Mean nearest-neighbour distance and band gap of crystals that contain gallium

This entry collects calculated values of the mean nearest-neighbour distance and band gap for 9 crystals that contain gallium. All calculations were carried out in SIESTA at the revPBE level.

| crystal | structure | mean nearest-neighbour distance (Å) | band gap (eV) |
|---|---|---|---|
| Ga6AsP5 | P3m1 | 2.42 | 0.94 |
| GaIn3Pt2 | P-4m2 | 2.77 | 0.00 |
| AlGa2InO6 | R3 | 1.97 | 2.19 |
| GaIn2SbAs2 | Imm2 | 2.63 | 0.00 |
| GaBP2 | P-4m2 | 2.14 | 0.49 |
| Al3GaSb4 | P-43m | 2.72 | 0.50 |
| AlGa5As6 | Cm | 2.52 | 0.31 |
| TaGaC2 | P6_3mc | 2.04 | 0.60 |
| Al6GaP7 | R3m | 2.40 | 1.60 |

The 4 crystals that contain aluminium have a mean band gap of 1.15 eV, against 0.41 eV for the remaining entries. A tendency can be seen for the mean nearest-neighbour distance to be smaller in those crystals whose band gap is larger. The tendency does not hold for Ga6AsP5 and GaBP2. With a band gap of 0.94 eV, Ga6AsP5 exceeds GaBP2 (0.49 eV) in this respect, but its mean nearest-neighbour distance of 2.42 Å is larger than that of GaBP2, which is 2.14 Å.

As a rule, the band gaps obtained with revPBE are smaller than measured band gaps.